The table below contains 10 films that contain nickel, together with their surface energy and mean nearest-neighbour distance as calculated in LAMMPS with EAM.

| crystal | crystal structure | film | surface energy (J/m²) | mean nearest-neighbour distance (Å) |
|---|---|---|---|---|
| Ta2Ni(101) | I4/mcm | 9.4 Å | 2.3 | 2.54 |
| TaNi3(100) | Pmmn | 6.3 Å | 2.0 | 2.47 |
| Zr2Ni(101) | I4/mcm | 10.2 Å | 1.9 | 2.67 |
| FeNi2(110) | I4/mmm | 5.2 Å | 1.9 | 2.43 |
| NiCu2(100) | Immm | 6.2 Å | 1.8 | 2.49 |
| NiPd(100) | Pmmn | 8.1 Å | 1.8 | 2.53 |
| FeNi(101) | P4/mmm | 12.1 Å | 1.8 | 2.43 |
| Fe2Ni3(100) | C2/m | 7.2 Å | 1.7 | 2.43 |
| Al2Ni(010) | P2_1/m | 4.2 Å | 1.5 | 2.52 |
| Ni2Au(100) | C2/m | 13.1 Å | 1.1 | 2.54 |

Knowing the surface energy of a crystal in this table gives no clear indication of its mean nearest-neighbour distance.